Below are 10 crystals with the cubic Laves structure with their density of states near the Fermi level and lattice parameter a. Each value was calculated in VASP 6.6.1 with SCAN.

\begin{tabular}{lrr}
\hline
crystal & DOS within 0.2 eV of the Fermi level (states/eV per atom) & a (Å) \\
\hline
MgAl2 & 0.33 & 7.631 \\
HfW2 & 0.41 & 7.528 \\
CaAl2 & 0.43 & 7.977 \\
ZrW2 & 0.43 & 7.585 \\
CaPd2 & 0.52 & 7.635 \\
LaAl2 & 0.57 & 8.122 \\
CaPt2 & 0.67 & 7.553 \\
LaMg2 & 0.80 & 8.748 \\
NbW2 & 1.06 & 7.437 \\
LaRu2 & 1.17 & 7.649 \\
\hline
\end{tabular}

Knowing the lattice parameter a of a crystal here does not help predict its density of states near the Fermi level. The lattice parameter a is largest for LaMg2 and smallest for NbW2. The values are 8.748 Å and 7.437 Å.

For the 3 crystals that contain lanthanum, the lattice parameter a averages 8.173 Å. For the remaining crystals it averages 7.621 Å. CaPd2 and LaRu2 are close in lattice parameter a, with 7.635 Å and 7.649 Å. Still, their values of density of states near the Fermi level are far apart, 0.52 states/eV per atom and 1.17 states/eV per atom.